Comparison of crystals that contain silver by reflectance at 589 nm and band gap

For 6 crystals that contain silver, the reflectance at 589 nm and band gap given below were calculated with SCAN+rVV10 in VASP 6.6.1. The calculations rest on structures relaxed earlier with r2SCAN. Calculations of this kind do not show whether all of these crystals can be made, and some of them exist only on paper.

| crystal | reflectance at 589 nm (%) | band gap (eV) |
|---|---|---|
| GaCd2AgO4 (Ama2) | 12.24 | 0.0 |
| GaCd2AgO4 (I-42m) | 13.64 | 0.0 |
| CaAgAuSiS4 (C2) | 21.98 | 1.0 |
| CaAg2SiS4 (I222) | 22.06 | 0.8 |
| Ca2Ag3AuSi2S8 (P2) | 22.16 | 1.5 |
| Ca2AgAu3Si2S8 (P2) | 22.36 | 1.2 |

Among these crystals, the reflectance at 589 nm is highest for Ca2AgAu3Si2S8 (22.36 %) and lowest for GaCd2AgO4 (Ama2) (12.24 %). Ordered by band gap, the crystals fall roughly into the same order of reflectance at 589 nm.

Compared with CaAg2SiS4, CaAgAuSiS4 has a larger band gap (1.0 eV against 0.8 eV) but a lower reflectance at 589 nm (21.98 % against 22.06 %), contrary to the trend. Of the crystals listed, 3 contain gold. Their reflectance at 589 nm averages 22.17 %, that of the others 15.98 %.